The following table gives substitution energy and maximum gap near the Fermi level for each of 8 yttrium-doped crystals, as calculated at the r2SCAN level in VASP.

```
crystal  crystal structure                     defect  substitution energy (eV)  max. gap near the Fermi level (eV)
ZrHf3O8              P-42m  Y-doped, cell of 48 atoms                       2.6                               4.842
ScTaO4                P2/c  Y-doped, cell of 24 atoms                      −0.2                               4.640
Hf3TiO8              P-43m  Y-doped, cell of 48 atoms                       2.3                               3.897
BaTiO3                P4mm  Y-doped, cell of 40 atoms                      −0.3                               2.490
MgZn3O4               P3m1  Y-doped, cell of 32 atoms                      −0.3                               1.478
Sr2ZnN2             I4/mmm  Y-doped, cell of 25 atoms                      −1.1                               0.798
Ba3P4                 Fdd2  Y-doped, cell of 28 atoms                       0.6                               0.711
InCuSe2              I-42d  Y-doped, cell of 32 atoms                      −2.5                               0.224
```

When the crystals are compared pairwise, the one with the higher substitution energy mostly has the larger maximum gap near the Fermi level too. Not every pair follows the rule. For Y-doped Ba3P4 the substitution energy is 0.6 eV and for Y-doped BaTiO3 it is −0.3 eV, yet the maximum gap near the Fermi level of Y-doped Ba3P4 (0.711 eV) is smaller than that of Y-doped BaTiO3 (2.490 eV).

Of all entries, Y-doped InCuSe2 shows the smallest maximum gap near the Fermi level, 0.224 eV, and Y-doped ZrHf3O8 the largest, 4.842 eV. The 5 crystals that contain oxygen have a mean maximum gap near the Fermi level of 3.469 eV, the others one of 0.578 eV. The defects are treated as neutral. Atoms added or removed are exchanged with the pure elements, and the energies are given on that basis.